### Volume per atom and band gap of crystals that contain barium

The table below lists the volume per atom and band gap of 7 crystals that contain barium, all calculated with optPBE-vdW in VASP.

| crystal | structure | volume per atom (Å³) | band gap (eV) |
|---|---|---|---|
| BaAl3Cu | I4mm | 22.439 | 0.000 |
| BaGa3Cu | I4mm | 22.266 | 0.000 |
| BaCuGe3 | I4mm | 22.084 | 0.000 |
| Ba2LaRuO6 | R-3 | 16.022 | 0.292 |
| BaZrO3 | cubic perovskite | 15.183 | 3.231 |
| Ba2ZrSnO6 | Fm-3m | 14.878 | 3.759 |
| BaSnO3 | cubic perovskite | 14.648 | 0.433 |

In most cases, a crystal with a larger band gap than another has a smaller volume per atom. Not every pair follows this pattern. Although BaZrO3 has a larger band gap than BaSnO3, 3.231 eV versus 0.433 eV, its volume per atom of 15.183 Å³ is larger than that of BaSnO3, which is 14.648 Å³. In terms of volume per atom, the table spans from BaSnO3, at 14.648 Å³, up to BaAl3Cu, at 22.439 Å³. The mean volume per atom is 15.183 Å³ among the 4 crystals that contain oxygen and 22.263 Å³ among the remaining ones.